Table of ionisation energy, band gap and electron affinity for films with (11-20) faces

Here we list ionisation energy, band gap and electron affinity for 18 films with (11-20) faces. The calculations used PBE0@PBE and were run in GPAW 26.7.0. The structures used here come from an earlier relaxation with PBEsol.

\begin{tabular}{lrrrrr}
\hline
crystal & crystal structure & film & ionisation energy (eV) & band gap (eV) & electron affinity (eV) \\
\hline
Li2TaNbO6(11-20) & R-3 & 5.2 Å & 8.5 & 6.056 & 2.4 \\
LiAlO2(11-20) & R-3m & 9.8 Å & 7.5 & 5.912 & 1.6 \\
Al2O3(11-20) & R-3c & 7.2 Å & 8.7 & 5.752 & 2.9 \\
BaHfS3(11-20) & P3m1 & 4.4 Å & 6.4 & 4.629 & 1.8 \\
GaAlN2(11-20) & P3m1 & 7.9 Å & 7.0 & 4.141 & 2.8 \\
BeCdSeS(11-20) & R3m & 5.8 Å & 7.0 & 3.902 & 3.1 \\
Al2AsP(11-20) & R3m & 3.9 Å & 6.6 & 3.506 & 3.1 \\
Cd2SeS(11-20) & P3m1 & 6.3 Å & 6.9 & 3.468 & 3.5 \\
MgZnO2(11-20) & R-3m & 7.5 Å & 6.5 & 3.344 & 3.2 \\
AlP(11-20) & wurtzite & 7.7 Å & 6.7 & 3.263 & 3.4 \\
BaAg2S2(11-20) & P-3m1 & 4.3 Å & 5.0 & 3.041 & 2.0 \\
Ga5In3Sb2N10(11-20) & – & 8 Å, Sb at the surface & 6.0 & 2.952 & 3.1 \\
GaIn2P3(11-20) & P3m1 & 8.1 Å & 6.0 & 2.635 & 3.4 \\
SnPbSeS(11-20) & R3m & 4.2 Å & 5.4 & 2.569 & 2.9 \\
Ga3As2P(11-20) & P3m1 & 9.9 Å & 5.8 & 2.078 & 3.7 \\
AlBAs2(11-20) & R3m & 5.5 Å & 5.0 & 1.598 & 3.4 \\
K4ZnAs2(11-20) & R-3m & 8.5 Å & 3.6 & 1.480 & 2.2 \\
InBSbP(11-20) & P3m1 & 5.8 Å & 5.5 & 1.362 & 4.2 \\
\hline
\end{tabular}

The largest band gap belongs to Li2TaNbO6(11-20) (6.056 eV). The smallest band gap belongs to InBSbP(11-20) (1.362 eV). Sorting by band gap roughly sorts by ionisation energy too. Crystals with a larger band gap mostly have a higher ionisation energy.

The trend does not hold for BaHfS3(11-20) and Cd2SeS(11-20). Band gap: 4.629 eV for BaHfS3(11-20), 3.468 eV for Cd2SeS(11-20). Ionisation energy: 6.4 eV for BaHfS3(11-20), 6.9 eV for Cd2SeS(11-20). So BaHfS3(11-20) has the larger band gap, but its ionisation energy is lower. This also happens for BaAg2S2(11-20) and Ga3As2P(11-20). BaAg2S2(11-20) has a larger band gap than Ga3As2P(11-20) (3.041 eV vs. 2.078 eV). Its ionisation energy is still lower than that of Ga3As2P(11-20) (5.0 eV vs. 5.8 eV). Of the crystals listed, 4 contain oxygen. On average their band gap is 5.266 eV. The other crystals average 2.902 eV.